Listed here are 17 crystals that contain selenium with their effective electron masses. The values were calculated with EV93, using VASP 6.6.1. Before these calculations, the structures were relaxed with r2SCAN. Unlike the other columns, the mean atomic mass comes from the formula rather than from the calculations.

```json
[
  {"crystal": "MgGa2Se4", "structure": "I-42m", "mean atomic mass (u)": 68.5, "electron mass (mₑ)": 0.20},
  {"crystal": "Zn2CdHgSe4", "structure": "R3m", "mean atomic mass (u)": 95.0, "electron mass (mₑ)": 0.09},
  {"crystal": "WSeO6", "structure": "R-3", "mean atomic mass (u)": 44.9, "electron mass (mₑ)": 0.87},
  {"crystal": "MgCd4Te3Se2", "structure": "R3m", "mean atomic mass (u)": 101.5, "electron mass (mₑ)": 0.13},
  {"crystal": "Sr2Cu2SeSF2", "structure": "P4mm", "mean atomic mass (u)": 56.4, "electron mass (mₑ)": 0.37},
  {"crystal": "SeO3", "structure": "R-3c", "mean atomic mass (u)": 31.7, "electron mass (mₑ)": 0.49},
  {"crystal": "Sr2Li2SeSF2", "structure": "P4mm", "mean atomic mass (u)": 42.3, "electron mass (mₑ)": 0.57},
  {"crystal": "Cd4HgTe3Se2", "structure": "R3m", "mean atomic mass (u)": 119.1, "electron mass (mₑ)": 0.07},
  {"crystal": "CdHg2SeS2", "structure": "Cmc2_1", "mean atomic mass (u)": 109.4, "electron mass (mₑ)": 0.06},
  {"crystal": "ZnCd4Te3Se2", "structure": "R3m", "mean atomic mass (u)": 105.6, "electron mass (mₑ)": 0.12},
  {"crystal": "Mg2CdSeS2", "structure": "Cmc2_1", "mean atomic mass (u)": 50.7, "electron mass (mₑ)": 0.28},
  {"crystal": "Al2GeSe", "structure": "I-42d", "mean atomic mass (u)": 51.4, "electron mass (mₑ)": 0.40},
  {"crystal": "Sr2Au2SeSF2", "structure": "P4mm", "mean atomic mass (u)": 89.8, "electron mass (mₑ)": 0.36},
  {"crystal": "Li2GeSe3", "structure": "Imm2", "mean atomic mass (u)": 53.9, "electron mass (mₑ)": 0.40},
  {"crystal": "WSe3O12", "structure": "R-3", "mean atomic mass (u)": 38.3, "electron mass (mₑ)": 0.57},
  {"crystal": "LiTaSe3", "structure": "R3c", "mean atomic mass (u)": 85.0, "electron mass (mₑ)": 0.47},
  {"crystal": "MgAl2Se4", "structure": "I-42m", "mean atomic mass (u)": 56.3, "electron mass (mₑ)": 0.24}
]
```

A larger effective electron mass generally goes with a lower mean atomic mass in this table, with some exceptions. Compared with Mg2CdSeS2, LiTaSe3 has the larger effective electron mass (0.47 mₑ against 0.28 mₑ) and yet the higher mean atomic mass (85.0 u against 50.7 u).

No crystal in the table exceeds the effective electron mass of WSeO6, which is 0.87 mₑ, and none falls below that of CdHg2SeS2, which is 0.06 mₑ. Among the entries, 3 crystals contain oxygen. Their mean effective electron mass is 0.64 mₑ, while that of the others is 0.27 mₑ. Calculations of this kind do not show whether all of these crystals can be made, and some exist only on paper.